### Crystals of four elements: density and mean nearest-neighbour distance

What follows is a table of 9 crystals of four elements. The density and mean nearest-neighbour distance in it were calculated at the PET-OMAD-S level with UPET 0.3.1. The mean atomic mass is listed for reference. It is fixed by the composition, not computed.

| crystal | density (g/cm³) | mean nearest-neighbour distance (Å) | mean atomic mass (u) |
|---|---|---|---|
| Si3GeSnC3 (P3m1) | 4.65 | 1.9604 | 39.0 |
| Al3InAs3P (Cm) | 4.00 | 2.4271 | 56.4 |
| MgAg2SnS4 (I-4) | 4.36 | 2.4465 | 60.9 |
| Al3GaSbAs3 (Cm) | 4.26 | 2.4756 | 62.1 |
| SrMgCuSb2 (P3m1) | 5.22 | 2.8373 | 83.8 |
| HfTaCN (R3m) | 14.25 | 2.2148 | 96.4 |
| TiTaWC (P-6m2) | 12.72 | 2.3146 | 106.2 |
| InAg5SnSb (Pmm2) | 9.52 | 2.9299 | 111.8 |
| SnPbTeSe (P2/m) | 7.42 | 3.0643 | 133.1 |

The highest density in the table belongs to HfTaCN (14.25 g/cm³). The lowest belongs to Al3InAs3P (4.00 g/cm³). There is a general tendency for the density to be higher when the mean atomic mass is higher, but it is a tendency, not a strict rule. Compare SnPbTeSe with HfTaCN. Although SnPbTeSe has the higher mean atomic mass, 133.1 u against 96.4 u, its density of 7.42 g/cm³ is lower than that of HfTaCN, 14.25 g/cm³. Why is SnPbTeSe less dense than HfTaCN when its atoms are heavier? Each atom takes up more space, 29.782 Å³ against 11.229 Å³, and that more than makes up for the extra mass. Likewise, Al3GaSbAs3 does not follow the pattern when compared with Si3GeSnC3. Its mean atomic mass is higher, at 62.1 u against 39.0 u, while its density, at 4.26 g/cm³, is lower than that of Si3GeSnC3, which is 4.65 g/cm³. The atoms of Al3GaSbAs3 are heavier than those of Si3GeSnC3, yet Al3GaSbAs3 is the less dense of the two. The reason is that they take up more room: 24.238 Å³ per atom against 13.911 Å³. Averaged over the 3 crystals that contain carbon, the density comes to 10.54 g/cm³, compared with 5.80 g/cm³ for the remaining ones.